Calculation record: distance to the site's neighbours and change in volume per atom of point defects in crystals that contain carbon

The following table holds the distance to the site's neighbours and change in volume per atom of 10 point defects in crystals that contain carbon. The values come from calculations in MACE with MACE-MPA-0.

| crystal | crystal structure | defect | mean distance to neighbours (Å) | change in volume (%) |
|---|---|---|---|---|
| Si5C | P2/m | B-doped, cell of 24 atoms | 1.7105 | 0.43 |
| VAlC2 | P6_3mc | 6.25% N | 1.9595 | −0.70 |
| SiC | R3m | 12.5% Ga | 2.0038 | 2.27 |
| Ti5CN4 | I4/m | 6.67% Mn | 2.0983 | −1.08 |
| MoC | WC type | 25% Fe | 2.1123 | −5.79 |
| WMoC2 | Pmm2 | 25% B | 2.2149 | 2.27 |
| TaNbC | P3m1 | Hf-doped, cell of 27 atoms | 2.2388 | 0.85 |
| Ti7C3N4 | R3m | 14.3% Zr | 2.2795 | 4.32 |
| Ti4C3N | R-3m | S-doped, cell of 32 atoms | 2.3331 | 3.33 |
| Si7C | Pmm2 | In-doped, cell of 32 atoms | 2.6021 | 5.85 |

In the table, the change in volume per atom of In-doped Si7C (5.85 %) is the largest, and that of MoC with 25% Fe (−5.79 %) the smallest. The distance to the site's neighbours and the change in volume per atom tend to rise together: where the distance to the site's neighbours is larger, the change in volume per atom is mostly larger as well. The tendency does not hold for MoC with 25% Fe compared with B-doped Si5C. Although the distance to the site's neighbours of MoC with 25% Fe is larger, at 2.1123 Å against 1.7105 Å, its change in volume per atom of −5.79 % is smaller than the 0.43 % of B-doped Si5C.